This section reports elastic constant C33, elastic constant C44, elastic constant C13 and mean nearest-neighbour distance of 11 crystals that contain strontium, computed with SevenNet-0 in SevenNet 0.13.0. Whether each of these crystals can be synthesised is not shown by calculations of this kind, and some are known only on paper.

| crystal | C33 (GPa) | C44 (GPa) | C13 (GPa) | mean nearest-neighbour distance (Å) |
|---|---|---|---|---|
| Rb2Ba3Sr3 (R3m) | 29.98 | 5.4 | 8.4 | 4.263 |
| SrCa6Si (P4/mmm) | 30.16 | 7.7 | 13.4 | 3.500 |
| SrGeTeSe6 (P312) | 32.50 | 5.5 | 23.2 | 2.640 |
| SrMnNiAs2 (I-4m2) | 56.55 | 24.7 | 42.6 | 2.567 |
| SrY2B2O7 (R32) | 96.73 | 7.1 | 45.3 | 1.653 |
| SrRuO3 (P4/mbm) | 214.46 | 56.1 | 128.3 | 2.123 |
| BaSrZrNbO6 (P4mm) | 280.12 | 55.4 | 84.1 | 2.238 |
| BaSrNb2O6 (P4/mmm) | 301.37 | 52.9 | 101.6 | 2.229 |
| SrPt6B2 (P6/mmm) | 302.07 | 13.7 | 105.5 | 2.269 |
| SrHf2PbO6 (P4/mmm) | 322.76 | 71.3 | 89.0 | 2.244 |
| SrZrAl2O6 (P4/mmm) | 332.67 | 110.2 | 125.1 | 2.000 |

Crystals with a higher elastic constant C13 tend to have a smaller mean nearest-neighbour distance, though not in every case. A counterexample is SrPt6B2 against SrY2B2O7: its elastic constant C13 is higher (105.5 GPa against 45.3 GPa), but its mean nearest-neighbour distance of 2.269 Å is larger than the 1.653 Å of SrY2B2O7. Of the crystals listed, Rb2Ba3Sr3 has the largest mean nearest-neighbour distance, at 4.263 Å, and SrY2B2O7 the smallest, at 1.653 Å.